The following table gives calculated values for 13 crystals of two elements. The maximum atomic spin moment, degree of spin polarisation near the Fermi level and density of states near the Fermi level were computed with vdW-DF-C09, and all runs were performed with SIESTA. All calculations start from structures that had previously been relaxed with PBE.

```
crystal             max. spin moment of an atom (μB)  degree of spin polarisation (%)  DOS within 0.2 eV of the Fermi level (states/eV per atom)
FeMo2 (Fmmm)                                    2.20                                4                                                       0.70
Mn7Co (Pmmm)                                    1.84                               12                                                       1.29
FePt (P4/mmm)                                   2.91                               42                                                       0.68
FeNi (P4/mmm)                                   2.60                               45                                                       0.64
CoCu7 (Pmmm)                                    1.49                               47                                                       0.61
FeNi (WC type)                                  2.51                               54                                                       0.88
FeNi3 (Cu3Au type)                              2.81                               59                                                       0.75
FeNi (C2/m)                                     2.59                               62                                                       0.88
CoPt (R-3m)                                     1.86                               67                                                       1.13
NiPt (R-3m)                                     0.78                               67                                                       1.57
Co6Pd (C2/m)                                    1.71                               73                                                       1.14
FeNi5 (P-3m1)                                   2.47                               74                                                       1.40
Ni5Pd3 (I4/mmm)                                 0.79                               79                                                       1.72
```

Crystals with a higher density of states near the Fermi level tend to have a higher degree of spin polarisation near the Fermi level as well, although the relation is not strict. One departure from the trend concerns Mn7Co and FeNi3. With a density of states near the Fermi level of 1.29 states/eV per atom, Mn7Co lies above FeNi3 at 0.75 states/eV per atom, but its degree of spin polarisation near the Fermi level, 12 %, is lower than that of FeNi3, 59 %.

At the upper end of the range, Ni5Pd3 reaches a density of states near the Fermi level of 1.72 states/eV per atom. At the lower end stands CoCu7, with 0.61 states/eV per atom. For the 7 entries that contain iron, the mean density of states near the Fermi level amounts to 0.85 states/eV per atom, as against 1.24 states/eV per atom for the remainder.